Calculated values of band gap and lattice parameter b are reported here for 6 crystals of space group Imm2 that contain bromine. All calculations used PBEsol as implemented in GPAW.

```
crystal       band gap (eV)  b (Å)
K2OsBr2Cl4              0.0   9.74
CsRbSnIBr5              0.8   7.76
CsRbPdBr5F              0.5   7.34
CsRbPdBr5Cl             0.5   7.33
CsRbGa2BrCl5            1.1   7.32
CsRbPdBrCl5             0.9   7.22
```

Crystals with a larger lattice parameter b tend to have a smaller band gap. The tendency does not hold for CsRbSnIBr5 compared with CsRbPdBr5Cl. With lattice parameter b values of 7.76 Å and 7.33 Å, their band gaps are 0.8 eV and 0.5 eV, so the band gap of CsRbSnIBr5 is larger.

Mean lattice parameter b: 7.30 Å for the 3 crystals that contain palladium, 8.27 Å for the remaining ones. The lattice parameter b of CsRbPdBr5F (7.34 Å) is close to that of CsRbGa2BrCl5 (7.32 Å), while their band gaps are 0.5 eV and 1.1 eV. The largest lattice parameter b in the table belongs to K2OsBr2Cl4 (9.74 Å), the smallest to CsRbPdBrCl5 (7.22 Å).

The band gaps here come from PBEsol, which usually gives smaller values than measurement.